**Calculated surface energy and work function of films that contain barium**

SIESTA was used with PBE to calculate the surface energy and work function of 8 films that contain barium. The table gives the results.

```
crystal          crystal structure    film  surface energy (J/m²)  work function (eV)
BaNi2P2(101)                I4/mmm   7.5 Å                  0.905                3.80
BaNi2As2(100)               I4/mmm   8.2 Å                  0.794                3.52
BaAl4(100)                  I4/mmm   6.9 Å                  0.881                3.22
BaSn(001)                     Cmcm   9.5 Å                  0.585                2.39
BaSrMg2(010)                    Cm   8.1 Å                  0.623                1.40
BaLaBi(010)                   Imm2  10.4 Å                  0.572                1.28
K2Ba3Sr3(11-20)                R3m   7.1 Å                  0.414                1.04
Ba4Sr(100)                    I4/m  16.2 Å                  0.603                0.71
```

- For BaNi2P2(101), the work function is 3.80 eV. No other crystal here reaches that. At the other end stands Ba4Sr(100), with 0.71 eV.
- The work function tends to follow the surface energy. It is mostly larger where the surface energy is higher.
- Ba4Sr(100) and BaLaBi(010) break the tendency. With 0.603 J/m², the surface energy of Ba4Sr(100) is higher than the 0.572 J/m² of BaLaBi(010). Its work function, 0.71 eV, is smaller than the 1.28 eV of BaLaBi(010).
- The crystals that contain strontium number 3. They have a mean work function of 1.05 eV. For the rest it is 2.84 eV.